### Crystals that contain ruthenium: density and formation energy

Calculations with r2SCAN in VASP 6.6.1 were carried out for 16 crystals that contain ruthenium, and the resulting density and formation energy are tabulated below. The mean atomic mass column follows directly from the formula, not from the calculations.

```json
[
  {"crystal": "CoRu", "structure": "CsCl type", "density (g/cm³)": 10.089, "mean atomic mass (u)": 80.00, "formation energy (eV/atom)": 0.19},
  {"crystal": "CoNi2Ru3Si3", "structure": "I-4m2", "density (g/cm³)": 7.584, "mean atomic mass (u)": 62.64, "formation energy (eV/atom)": 0.02},
  {"crystal": "IrRu", "structure": "R-3m", "density (g/cm³)": 17.483, "mean atomic mass (u)": 146.64, "formation energy (eV/atom)": -0.01},
  {"crystal": "NiRuGe2", "structure": "P4/mmm", "density (g/cm³)": 9.628, "mean atomic mass (u)": 76.26, "formation energy (eV/atom)": -0.06},
  {"crystal": "Ru4GeP", "structure": "P4mm", "density (g/cm³)": 9.970, "mean atomic mass (u)": 84.65, "formation energy (eV/atom)": -0.11},
  {"crystal": "Ru4SiSn3", "structure": "R3", "density (g/cm³)": 10.058, "mean atomic mass (u)": 98.56, "formation energy (eV/atom)": -0.12},
  {"crystal": "VRuSi", "structure": "half-Heusler", "density (g/cm³)": 6.489, "mean atomic mass (u)": 60.03, "formation energy (eV/atom)": -0.30},
  {"crystal": "Ni2Ru2SiGe3", "structure": "Pm", "density (g/cm³)": 8.470, "mean atomic mass (u)": 70.69, "formation energy (eV/atom)": -0.33},
  {"crystal": "Co3RuSi8", "structure": "Cmmm", "density (g/cm³)": 5.312, "mean atomic mass (u)": 41.88, "formation energy (eV/atom)": -0.36},
  {"crystal": "PdRuGe2", "structure": "Pmn2_1", "density (g/cm³)": 9.577, "mean atomic mass (u)": 88.19, "formation energy (eV/atom)": -0.38},
  {"crystal": "TiRuCN", "structure": "P6_3mc", "density (g/cm³)": 6.812, "mean atomic mass (u)": 43.74, "formation energy (eV/atom)": -0.41},
  {"crystal": "TaAlCoRu", "structure": "P4mm", "density (g/cm³)": 11.065, "mean atomic mass (u)": 91.98, "formation energy (eV/atom)": -0.48},
  {"crystal": "PdRuSi2", "structure": "Pmn2_1", "density (g/cm³)": 7.833, "mean atomic mass (u)": 65.91, "formation energy (eV/atom)": -0.62},
  {"crystal": "ZrRuSi", "structure": "Ima2", "density (g/cm³)": 7.696, "mean atomic mass (u)": 73.46, "formation energy (eV/atom)": -1.01},
  {"crystal": "RuPb2BiO6", "structure": "Fm-3m", "density (g/cm³)": 9.197, "mean atomic mass (u)": 82.04, "formation energy (eV/atom)": -1.12},
  {"crystal": "NbRuO4", "structure": "Pmn2_1", "density (g/cm³)": 6.322, "mean atomic mass (u)": 43.00, "formation energy (eV/atom)": -2.11}
]
```

Among the crystals listed, the density is highest for IrRu at 17.483 g/cm³ and lowest for Co3RuSi8 at 5.312 g/cm³. Where the density is higher, the mean atomic mass is usually higher too.

An exception is CoRu: its density is higher than that of PdRuGe2 (10.089 g/cm³ against 9.577 g/cm³), yet its mean atomic mass is lower (80.00 u against 88.19 u). The lower density of PdRuGe2 despite its heavier atoms follows from the volume per atom, which is 15.3 Å³ for PdRuGe2 compared with 13.2 Å³ for CoRu. The extra volume more than offsets the extra mass.